Each row is one of 17 films that contain antimony, with its calculated surface energy, mean nearest-neighbour distance and ionisation energy. The method was r2SCAN, and the program was VASP 6.6.1.

| crystal | crystal structure | film | surface energy (J/m²) | mean nearest-neighbour distance (Å) | ionisation energy (eV) |
|---|---|---|---|---|---|
| CsSbF6(11-20) | R-3 | 11.3 Å | 0.110 | 2.05 | 9.980 |
| GaInSbP(11-20) | P3m1 | 8.4 Å | 0.234 | 2.49 | 5.038 |
| In2SbP(11-20) | P3m1 | 8.9 Å | 0.386 | 2.60 | 5.158 |
| In3SbAsP(010) | Imm2 | 4.4 Å | 0.443 | 2.58 | 4.966 |
| Ga2SbP(11-20) | P3m1 | 8.1 Å | 0.448 | 2.41 | 5.155 |
| GaIn2Sb2As(11-20) | P3m1 | 8.8 Å | 0.463 | 2.65 | 4.868 |
| In3Sb2As(010) | Imm2 | 6.8 Å | 0.492 | 2.73 | 4.972 |
| GaInSb2(11-20) | R3m | 6.8 Å | 0.495 | 2.70 | 4.816 |
| Al4GaSb2As3(11-20) | R3m | 4.2 Å | 0.546 | 2.44 | 5.631 |
| GaSb(110) | zinc blende | 11.0 Å | 0.571 | 2.64 | 4.696 |
| Al2GaInSb4(010) | Cm | 6.6 Å | 0.589 | 2.68 | 4.986 |
| AlGaSbAs(11-20) | P3m1 | 6.3 Å | 0.612 | 2.48 | 5.293 |
| AlSb(110) | zinc blende | 13.2 Å | 0.654 | 2.66 | 5.078 |
| Al2GaSb3(010) | Imm2 | 19.6 Å | 0.677 | 2.66 | 4.917 |
| B5Sb2AsP2(11-20) | R3m | 3.4 Å | 0.889 | 1.95 | 5.612 |
| CaZrNi2Sb2(11-20) | R3m | 4.3 Å | 1.233 | 2.50 | 3.561 |
| MgSb2O6(100) | P4_2/mnm | 7.1 Å | 1.510 | 1.95 | 8.559 |

Where the mean nearest-neighbour distance is larger, the ionisation energy is mostly lower. Exceptions exist. Take Al2GaInSb4(010): its mean nearest-neighbour distance, 2.68 Å, is larger than that of CaZrNi2Sb2(11-20), 2.50 Å. Yet its ionisation energy, 4.986 eV, is higher than that of CaZrNi2Sb2(11-20), 3.561 eV.